Formation energies of crystals of space group C2/m that contain selenium

We calculated the formation energies of 11 crystals of space group C2/m that contain selenium. The method was PBE+D3(BJ). The calculations ran in VASP 6.6.1. The mean atomic mass comes from the formula alone. No calculation was needed for it.

```
crystal     mean atomic mass (u)  formation energy (eV/atom)
Pt4SnSe10                 112.58                       -0.38
VSn2Se4S2                  74.26                       -0.45
ZrPt3Se8                  109.02                       -0.56
Bi2Te2Se                  150.43                       -0.21
MgHgSe10                   84.55                       -0.03
Ti2Sn3Se10                 82.77                       -0.61
ZrPtSe4                   100.36                       -0.75
Bi2TeSe2                  140.70                       -0.35
Nb4FeSe8                   81.48                       -0.82
PSeS                       47.34                       -0.02
HfPt2Se6                  115.83                       -0.64
```

The highest formation energy in the table belongs to PSeS, at -0.02 eV/atom. The lowest belongs to Nb4FeSe8, at -0.82 eV/atom. In this table the formation energy and the mean atomic mass show no clear relation.